# Band gaps of crystals of four elements: calculated values

For 7 crystals of four elements, the band gaps were calculated with GPAW 26.7.0 at the MS2 level. The results are given in the table. The geometries used were obtained from a preceding relaxation with rVV10. The mean atomic mass is not a result of the calculations but follows directly from the chemical formula.

| crystal | structure | band gap (eV) | mean atomic mass (u) |
|---|---|---|---|
| MoSnSeS3 | P3m1 | 0.00 | 65.0 |
| ReSnSeS3 | P3m1 | 0.00 | 80.0 |
| GeBi2Sb2Se7 | P3m1 | 0.23 | 107.2 |
| GeBiSb3Te7 | P3m1 | 0.24 | 128.3 |
| GeBi2Sb2Te7 | P3m1 | 0.30 | 135.6 |
| Ge2SnPbSe4 | Pm | 0.57 | 98.4 |
| GeBi2Sb2S7 | P3m1 | 0.59 | 79.9 |

The series GeBi2Sb2S7 0.59 eV, GeBi2Sb2Se7 0.23 eV, GeBi2Sb2Te7 0.30 eV, where one element is successively replaced by the one below it in the same group, shows no steady trend in the band gap. The band gap and the mean atomic mass appear to be unrelated within this set.

Whether all of these crystals can be made is not shown by calculations of this kind, and some of them exist only on paper.